# Table of minimum direct gap and bulk modulus: crystals of space group R3m

We calculated the minimum direct gap and bulk modulus of 16 crystals of space group R3m with r2SCAN in VASP and give the results in the table. Unlike the other columns, the mean atomic mass comes from the formula, not from the calculations.

\begin{tabular}{lrrr}
\hline
crystal & minimum direct gap (eV) & bulk modulus (GPa) & mean atomic mass (u) \\
\hline
MgS & 4.159 & 61 & 28.18 \\
MgSe & 3.351 & 50 & 51.64 \\
MgHfO3 & 3.267 & 133 & 50.16 \\
RbIO3 & 3.183 & 28 & 52.07 \\
Mg2TeS & 2.070 & 46 & 52.07 \\
Al3GaAs3P & 1.853 & 79 & 50.80 \\
AlBP2 & 1.834 & 110 & 24.93 \\
GaBP2 & 1.534 & 113 & 35.62 \\
Cd2TeSe & 0.633 & 45 & 107.85 \\
MgGeN2 & 0.618 & 147 & 31.24 \\
Al3GaSbAs3 & 0.561 & 69 & 62.15 \\
AlInSbP & 0.512 & 61 & 73.63 \\
InBP2 & 0.473 & 89 & 46.89 \\
Cd2TeS & 0.454 & 43 & 96.12 \\
Si6GeSn & 0.423 & 84 & 44.98 \\
GaInSbP & 0.348 & 60 & 84.32 \\
\hline
\end{tabular}

On the whole, the mean atomic mass falls as the bulk modulus rises: where the bulk modulus is higher, the mean atomic mass tends to be lower. One case against the tendency: MgHfO3 has a bulk modulus of 133 GPa and MgS one of 61 GPa, but the mean atomic mass of MgHfO3 (50.16 u) is higher than that of MgS (28.18 u). No crystal here has a bulk modulus above that of MgGeN2, which is 147 GPa, and none has one below that of RbIO3, which is 28 GPa. The mean bulk modulus is 45 GPa for the 3 crystals that contain tellurium and 83 GPa for those that do not.